The following 6 crystals of space group Amm2 that contain phosphorus are shown with lattice parameter b and refractive index. The calculations used PBEsol and were run in Quantum ESPRESSO 7.5. The mean atomic mass needs no calculation. The formula alone fixes it.

| crystal | b (Å) | mean atomic mass (u) | long-wavelength refractive index |
|---|---|---|---|
| Li5PS4Cl2 | 10.27 | 22.07 | 2.0 |
| Al4AsP3 | 7.81 | 34.47 | 2.9 |
| K5PS4Cl2 | 10.50 | 35.47 | 1.7 |
| AlGa3P4 | 7.71 | 45.01 | 3.2 |
| Al2Ga2AsP3 | 7.79 | 45.16 | 3.2 |
| Ag5PS4Cl2 | 11.11 | 64.12 | 2.7 |

Averaged over the 3 crystals that contain sulfur, the refractive index is 2.1. For the others it is 3.1. Most pairs of crystals follow one pattern. The one with the higher refractive index has the smaller lattice parameter b. Not every pair fits. For Ag5PS4Cl2 the refractive index is 2.7, for Li5PS4Cl2 it is 2.0, so Ag5PS4Cl2 has the higher refractive index. Its lattice parameter b, 11.11 Å, is still larger than that of Li5PS4Cl2, 10.27 Å.